# Estimated Vickers hardness and lattice parameter c across crystals of space group Pmm2

Below are estimated Vickers hardness and lattice parameter c of 6 crystals of space group Pmm2. All values come from r2SCAN calculations in VASP 6.6.1.

\begin{tabular}{lrr}
\hline
crystal & estimated Vickers hardness (GPa) & c (Å) \\
\hline
GaInAsP & 5.99 & 5.821 \\
In4As3P & 4.60 & 6.046 \\
In4SbAsP2 & 4.43 & 6.110 \\
Al4As3P & 7.09 & 5.618 \\
In2SbAs & 3.78 & 6.311 \\
Ga4As3P & 7.67 & 5.604 \\
\hline
\end{tabular}

The ranking by estimated Vickers hardness is the exact reverse of the ranking by lattice parameter c. Ga4As3P has the highest estimated Vickers hardness in the table, 7.67 GPa. The lowest estimated Vickers hardness, 3.78 GPa, belongs to In2SbAs.